Calculations with rVV10 in the unnamed code provided the density of states near the Fermi level and maximum atomic spin moment of 13 single layers, which are summarized in the table below.

| crystal | DOS within 0.2 eV of the Fermi level (states/eV per atom) | max. spin moment of an atom (μB) |
|---|---|---|
| CoPd5I2 | 1.18 | 2.3 |
| FeI2 | 1.11 | 3.4 |
| FeBr2 | 0.99 | 3.5 |
| CrSe2 | 0.81 | 2.4 |
| MnFePBr | 0.74 | 2.4 |
| CrTe2 | 0.62 | 2.7 |
| Fe2P2Se3S3 | 0.62 | 3.3 |
| CrCuBr4 | 0.58 | 2.9 |
| CdFeBr4 | 0.58 | 3.5 |
| ZrHfV2Se8 | 0.48 | 1.2 |
| CrGa2S4 | 0.39 | 2.2 |
| Mn2SbPSe6 | 0.34 | 3.7 |
| MnPSe3 | 0.25 | 4.3 |

- Comparing the maximum atomic spin moment with the density of states near the Fermi level across the table reveals no consistent pattern.
- Averaged over the 4 crystals that contain phosphorus, the maximum atomic spin moment is 3.4 μB. For the remaining crystals the average is 2.7 μB.
- The largest maximum atomic spin moment in the table belongs to MnPSe3, at 4.3 μB, and the smallest to ZrHfV2Se8, at 1.2 μB.